Table of gap between filled and empty levels and maximum shift of a host atom for point defects in crystals that contain oxygen

Below are the gap between filled and empty levels and maximum shift of a host atom of 9 point defects in crystals that contain oxygen. All values were calculated with PBE, using VASP.

\begin{tabular}{lrrrr}
\hline
crystal & crystal structure & defect & gap between filled and empty levels (eV) & max. shift of a host atom (Å) \\
\hline
ZrHf2TiO8 & Pmm2 & Cu interstitial, cell of 25 atoms & 0.00 & 0.1 \\
MgZn2CdO4 & P3m1 & H interstitial, cell of 49 atoms & 0.00 & 1.1 \\
ScFeBi2O6 & R3 & Bi vacancy (site 1 of 2), cell of 29 atoms & 0.00 & 0.3 \\
MgCd2O3 & P-3m1 & O vacancy (next to 3 Cd and 3 Mg), cell of 23 atoms & 0.17 & 0.2 \\
Li6MoGeO8 & P2 & O interstitial, cell of 33 atoms & 1.24 & 0.7 \\
MgZnO2 & P3m1 & O vacancy (site 6 of 6), cell of 35 atoms & 1.34 & 0.2 \\
GaInO3 & R3c & In-on-Ga antisite, cell of 40 atoms & 1.50 & 0.1 \\
ZnWO4 & P2/c & O interstitial, cell of 25 atoms & 2.41 & 0.6 \\
SiO2 & P4\_2/mnm & O interstitial, −3.6\% biaxial strain in the (001) plane, cell of 25 atoms & 5.29 & 0.7 \\
\hline
\end{tabular}

For these crystals, the maximum shift of a host atom gives no clear indication of the gap between filled and empty levels.